For 8 crystals of space group R-3c, the maximum atomic spin moments were calculated with PBEsol in GPAW and are given in the table. The mean atomic mass is given by the composition and needs no calculation.

```
crystal    mean atomic mass (u)  max. spin moment of an atom (μB)
Fe2O3                     31.94                               0.9
CoF3                      28.98                               1.7
VF3                       26.98                               1.8
Mn2S3                     41.21                               2.1
Ca3TiCoO6                 29.37                               2.4
Sr3CoIrO6                 55.46                               2.6
Sr3Co2O6                  43.34                               2.7
Sr3FeIrO6                 55.17                               3.7
```

The largest maximum atomic spin moment in the table belongs to Sr3FeIrO6, at 3.7 μB, and the smallest to Fe2O3, at 0.9 μB. Most crystals with a larger maximum atomic spin moment also show a higher mean atomic mass. The tendency does not hold for VF3 and Fe2O3. Although VF3 has a larger maximum atomic spin moment, 1.8 μB against 0.9 μB, its mean atomic mass of 26.98 u is lower than the 31.94 u of Fe2O3. The mean maximum atomic spin moment is 3.0 μB for the 3 crystals that contain strontium and 1.8 μB for the others.